## Calculated minimum direct gap and mean nearest-neighbour distance for crystals that contain tellurium

Listed here are 9 crystals that contain tellurium together with their minimum direct gap and mean nearest-neighbour distance. The values were computed with revTPSS in VASP.

| crystal | structure | minimum direct gap (eV) | mean nearest-neighbour distance (Å) |
|---|---|---|---|
| CdTe | wurtzite | 0.9 | 2.837 |
| TeSe2 | P4_32_12 | 1.0 | 2.602 |
| Mg4Te3Se | P-43m | 2.4 | 2.689 |
| K2Te | antifluorite | 2.5 | 3.569 |
| HgPbTeSe | P3m1 | 0.5 | 2.842 |
| ZnTe | zinc blende | 1.5 | 2.630 |
| Cd2TeSe | P3m1 | 0.4 | 2.710 |
| MgCdTe2 | P3m1 | 1.5 | 2.819 |
| Pb4TeSeS2 | P2/m | 0.2 | 3.014 |

A plot of the mean nearest-neighbour distance against the minimum direct gap for these crystals would show no clear trend. Among these crystals the mean nearest-neighbour distance is largest for K2Te (3.569 Å) and smallest for TeSe2 (2.602 Å).